For 14 crystals of space group R-3m, the maximum zone-centre phonon frequency without LO shift, minimum direct gap and mean nearest-neighbour distance were calculated with LDA, using VASP 6.6.1. The results are gathered in the table below.

| crystal | max. phonon at Γ, no LO shift (cm⁻¹) | minimum direct gap (eV) | mean nearest-neighbour distance (Å) |
|---|---|---|---|
| Na2CdSe2O6 | 827.7 | 3.920 | 1.876 |
| InCuO2 | 683.0 | 0.842 | 1.894 |
| K2CdSe2O6 | 816.1 | 4.149 | 1.937 |
| Rb2CdSe2O6 | 808.4 | 4.122 | 1.968 |
| Cs2CdSe2O6 | 794.1 | 4.044 | 2.013 |
| InAgO2 | 626.5 | 1.142 | 2.065 |
| KScO2 | 536.2 | 3.984 | 2.254 |
| RbKPb2O3 | 668.7 | 1.365 | 2.380 |
| BaSrO2 | 414.5 | 2.294 | 2.611 |
| CsICl2 | 271.1 | 2.391 | 2.766 |
| K4CdP2 | 356.3 | 0.991 | 2.848 |
| Na2ICl | 202.6 | 2.955 | 2.883 |
| GeBi2Te4 | 152.5 | 0.344 | 3.008 |
| Rb2ICl | 123.7 | 3.628 | 3.306 |

If we compare the mean nearest-neighbour distance with the maximum zone-centre phonon frequency without LO shift, we see a general tendency for a larger mean nearest-neighbour distance to come with a lower maximum zone-centre phonon frequency without LO shift. We should not read too much into this tendency. For Rb2CdSe2O6 the mean nearest-neighbour distance is 1.968 Å and for InCuO2 it is 1.894 Å, so Rb2CdSe2O6 has the larger mean nearest-neighbour distance. Its maximum zone-centre phonon frequency without LO shift, however, is higher, at 808.4 cm⁻¹ against 683.0 cm⁻¹. The maximum zone-centre phonon frequency without LO shift of Na2CdSe2O6, 827.7 cm⁻¹, is the highest in the table, while that of Rb2ICl, 123.7 cm⁻¹, is the lowest. The mean maximum zone-centre phonon frequency without LO shift is 686.1 cm⁻¹ for the 9 crystals that contain oxygen, and 221.2 cm⁻¹ for those that do not.